Crystals of four elements: calculated effective hole mass and effective electron mass

The table lists the effective hole mass and effective electron mass of 13 crystals of four elements. All values were calculated with PBE+D4 in CP2K 2026.2. The atomic positions and cell shapes had been optimised with PBE in advance.

```
crystal        structure  hole mass (mₑ)  electron mass (mₑ)
Ga2InAsP2           Imm2            0.10               0.042
Al5Ga4In3As12         P1            0.12               0.043
Al2InAs2P           Imm2            0.19               0.092
B4SbAs2P            Pmm2            0.26               0.301
MgCd5Se3S3          P3m1            0.32               0.108
Al4SbAs2P           Pmm2            0.35               0.240
MgZn3Cd2O6            C2            0.38               0.115
Al2Ga5InN8            Cm            0.57               0.176
Mg2Zn3CdO6            C2            0.60               0.196
Au2BiSbSe4            Cc            1.52               0.348
AgAuAs2O6           C2/c            2.78               0.863
Al2GaInO6             Cm            3.54               0.293
AlGa2InO6             Cm            5.67               0.230
```

In most cases, a larger effective hole mass goes with a larger effective electron mass. The trend does not hold for Al2Ga5InN8 relative to B4SbAs2P. The effective hole mass is larger for Al2Ga5InN8 (0.57 mₑ) than for B4SbAs2P (0.26 mₑ). The effective electron mass of Al2Ga5InN8 (0.176 mₑ) is nonetheless smaller than that of B4SbAs2P (0.301 mₑ). A further exception is AlGa2InO6, which has a larger effective hole mass than Au2BiSbSe4 (5.67 mₑ against 1.52 mₑ). Its effective electron mass, however, is smaller, at 0.230 mₑ against 0.348 mₑ. Of the crystals listed, AlGa2InO6 has the largest effective hole mass, at 5.67 mₑ. The smallest effective hole mass belongs to Ga2InAsP2, at 0.10 mₑ. Crystals that contain oxygen number 5 in this table. Their mean effective hole mass is 2.59 mₑ, compared with 0.43 mₑ for the others.